Outward shift of the neighbours, defect formation energy and density of states near the Fermi level of silicon vacancies

Below are 9 silicon vacancies. The columns give their outward shift of the neighbours, defect formation energy and density of states near the Fermi level. These values come from PBE calculations in the unnamed code.

| crystal | crystal structure | defect | mean outward shift of neighbours (Å) | defect formation energy (eV) | DOS within 0.4 eV of the Fermi level (states/eV per atom) |
|---|---|---|---|---|---|
| BaSi2 | CdI2 type | Si vacancy, cell of 53 atoms | −0.21 | 0.8 | 0.37 |
| Ni2Pd2Si3Ge | Pm | Si vacancy (site 3 of 3), cell of 31 atoms | 0.01 | 1.1 | 0.30 |
| Ni5Pt3Si8 | Cm | Si vacancy (site 2 of 6), cell of 31 atoms | 0.01 | 1.6 | 0.31 |
| WMoSi2Ge2 | Cm | Si vacancy (next to 5 Ge, 3 Mo and 2 W), cell of 35 atoms | −0.03 | 1.8 | 0.33 |
| Y2AlSi2 | Immm | Si vacancy, cell of 34 atoms | −0.01 | 1.9 | 0.46 |
| W2MoSi4Ge2 | Imm2 | Si vacancy (next to 4 Ge, 1 Mo, 1 Si and 4 W), cell of 26 atoms | −0.02 | 2.1 | 0.37 |
| V5Si3 | P6_3/mcm | Si vacancy, cell of 31 atoms | −0.05 | 2.1 | 0.91 |
| TiSi2 | Fddd | Si vacancy, +2.4% biaxial strain in the (001) plane, cell of 35 atoms | −0.02 | 2.4 | 0.46 |
| BaSc4Si3 | P4/mmm | Si vacancy (5-fold site), cell of 31 atoms | 0.09 | 2.5 | 0.84 |

There is no clear trend of the defect formation energy with the outward shift of the neighbours in this table. The outward shift of the neighbours ranges from −0.21 Å to 0.09 Å. The low end is the Si vacancy in BaSi2. The high end is the Si vacancy in BaSc4Si3.

Defects are taken as neutral. The reference for exchanged atoms is the pure elements.